**Crystals of space group P6_3/mmc that contain phosphorus compared by lattice parameter a and formation energy**

Using SevenNet 0.13.0 at the SevenNet-l3i5 level, we computed the lattice parameter a and formation energy of 6 crystals of space group P6_3/mmc that contain phosphorus. The table collects these results.

```
crystal   a (Å)  formation energy (eV/atom)
Li3P     4.2392                      −0.707
Nb2PC    3.3110                      −0.798
NbP      4.2876                      −0.650
BaAgP    4.5312                      −0.757
Ni3P     4.9241                      −0.298
CaCuP    4.0317                      −0.876
```

The lattice parameter a is largest for Ni3P, at 4.9241 Å, and smallest for Nb2PC, at 3.3110 Å. Crystals with a higher formation energy mostly have a larger lattice parameter a as well, although this is a tendency rather than a strict rule. Li3P and BaAgP go against this. The formation energy is higher for Li3P (−0.707 eV/atom) than for BaAgP (−0.757 eV/atom), whereas the lattice parameter a of Li3P, 4.2392 Å, is smaller than that of BaAgP, 4.5312 Å.